Here we collect the density, elastic constant C11 and volume per atom of 8 crystals of space group P-6m2. Every value was calculated with PET-MAD-S 1.6, using UPET 0.3.1.

| crystal | density (g/cm³) | C11 (GPa) | volume per atom (Å³) |
|---|---|---|---|
| Sr2TlAsI2 | 5.17 | 35.66 | 37.93 |
| ScTaP2 | 6.90 | 209.66 | 17.31 |
| Na2InBC2 | 3.69 | 35.84 | 14.68 |
| Rh9Mo | 12.15 | 400.71 | 13.97 |
| LiTaNCl | 7.48 | 281.77 | 13.18 |
| HfAlN2F | 7.42 | 283.69 | 11.30 |
| NbW4MoC6 | 12.89 | 575.40 | 10.69 |
| TaW2N3 | 15.80 | 496.57 | 10.34 |

Looking down the elastic constant C11 column, the largest value belongs to NbW4MoC6 (575.40 GPa) and the smallest to Sr2TlAsI2 (35.66 GPa). The elastic constant C11 and the density mostly go up together in this table: a higher elastic constant C11 usually comes with a higher density. Not every crystal fits, though. Na2InBC2 has a higher elastic constant C11 than Sr2TlAsI2 (35.84 GPa against 35.66 GPa), yet a lower density (3.69 g/cm³ against 5.17 g/cm³).